### Results for crystals that contain phosphorus: band gap and effective hole mass

The band gap and effective hole mass of 6 crystals that contain phosphorus were computed with VASP 6.6.1, using LAK, and are shown in the following table. Before these calculations, all structures were relaxed with PBEsol.

| crystal | structure | band gap (eV) | hole mass (mₑ) |
|---|---|---|---|
| TlAg2PS4 | I-42m | 2.058 | 0.529 |
| Al4SbAs2P | Pm | 1.348 | 0.369 |
| Al6SbAs2P3 | C2 | 1.660 | 0.326 |
| Ga3InP4 | R3m | 1.919 | 0.313 |
| AlGa3P4 | R3m | 2.258 | 0.287 |
| AlIn2AsP2 | P3m1 | 1.621 | 0.256 |

For this set of crystals, the band gap and the effective hole mass appear to vary independently of each other.